**Crystals of three elements compared by mean nearest-neighbour distance, minimum optical phonon frequency and maximum zone-centre phonon frequency without LO shift**

The following values of the mean nearest-neighbour distance, minimum optical phonon frequency and maximum zone-centre phonon frequency without LO shift refer to 12 crystals of three elements and were obtained from CHGNet 0.3.0 calculations performed with the chgnet package. No calculation enters the mean atomic mass, which is determined by the formula of each crystal.

```
crystal                    mean nearest-neighbour distance (Å)  min. optical phonon at Γ (cm⁻¹)  mean atomic mass (u)  max. phonon at Γ, no LO shift (cm⁻¹)
Mg5CoO6 (P3m1)                                            2.00                            64.04                  23.0                                 548.9
BAsO4 (I-4)                                               1.52                           170.36                  25.0                                 872.8
GaBO3 (R-3c)                                              1.51                           172.20                  25.7                                1085.6
MnNi2O3 (P-3m1)                                           2.15                            99.90                  36.7                                 381.9
ZrMoO5 (I4mm)                                             1.89                          -131.05                  38.2                                 897.6
CaSnO3 (cubic perovskite)                                 2.20                          -143.96                  41.4                                 687.3
ZrGeO3 (Amm2)                                             1.95                          -269.74                  42.4                                 600.9
HfSiO4 (Cmmm)                                             1.85                           157.92                  45.1                                 853.6
InCu3O2 (R-3m)                                            1.95                            62.53                  56.2                                 490.1
SrCd2O3 (Cmmm)                                            2.25                          -241.71                  60.1                                 558.9
Hf11VO24 (Pmm2)                                           2.02                           -46.54                  66.6                                 730.0
MnNi2Sn (Heusler)                                         2.61                           101.64                  72.8                                 136.9
```

Among the crystals listed, MnNi2Sn has the largest mean nearest-neighbour distance, at 2.61 Å, and GaBO3 the smallest, at 1.51 Å. Taken as a whole, the data suggest that a larger mean nearest-neighbour distance is usually accompanied by a lower maximum zone-centre phonon frequency without LO shift. CaSnO3 and InCu3O2 illustrate that the relation is not strict: CaSnO3 has the larger mean nearest-neighbour distance of the two (2.20 Å against 1.95 Å), yet the higher maximum zone-centre phonon frequency without LO shift (687.3 cm⁻¹ against 490.1 cm⁻¹). Negative entries in this table of phonon frequencies represent imaginary frequencies. Where such a value appears, the structure is not stable in the form considered.